Surface energy, work function and mean nearest-neighbour distance for a set of films with (110) faces

The table lists the surface energy, work function and mean nearest-neighbour distance of 7 films with (110) faces, calculated with PBE in VASP 6.6.1.

```json
[
  {"crystal": "PdIr(110)", "crystal structure": "P4/mmm", "film": "7.8 Å", "surface energy (J/m²)": 2.078, "work function (eV)": 5.24, "mean nearest-neighbour distance (Å)": 2.6663},
  {"crystal": "Ni2SiGe(110)", "crystal structure": "Pmm2", "film": "9.1 Å", "surface energy (J/m²)": 0.737, "work function (eV)": 4.65, "mean nearest-neighbour distance (Å)": 2.3470},
  {"crystal": "NiPdGe2(110)", "crystal structure": "Pmm2", "film": "7.3 Å", "surface energy (J/m²)": 0.659, "work function (eV)": 4.64, "mean nearest-neighbour distance (Å)": 2.4613},
  {"crystal": "AlCu(110)", "crystal structure": "P4/mmm", "film": "10.3 Å", "surface energy (J/m²)": 1.123, "work function (eV)": 4.51, "mean nearest-neighbour distance (Å)": 2.5971},
  {"crystal": "Al2NiPt(110)", "crystal structure": "Pmmm", "film": "10.6 Å", "surface energy (J/m²)": 1.239, "work function (eV)": 4.78, "mean nearest-neighbour distance (Å)": 2.5163},
  {"crystal": "Al3InCu2(110)", "crystal structure": "Fmm2", "film": "4.3 Å", "surface energy (J/m²)": 0.884, "work function (eV)": 4.32, "mean nearest-neighbour distance (Å)": 2.5295},
  {"crystal": "KHg2(110)", "crystal structure": "Imma", "film": "11.2 Å", "surface energy (J/m²)": 0.211, "work function (eV)": 2.76, "mean nearest-neighbour distance (Å)": 3.2921}
]
```

As a tendency, the work function is larger where the surface energy is higher. Compare AlCu(110) and Ni2SiGe(110): AlCu(110) has the higher surface energy (1.123 J/m², 0.737 J/m²), but the smaller work function (4.51 eV, 4.65 eV). Compare Al3InCu2(110) with NiPdGe2(110) as well. The surface energy of Al3InCu2(110) is higher (0.884 J/m² versus 0.659 J/m²), while its work function is smaller (4.32 eV versus 4.64 eV), which is another exception.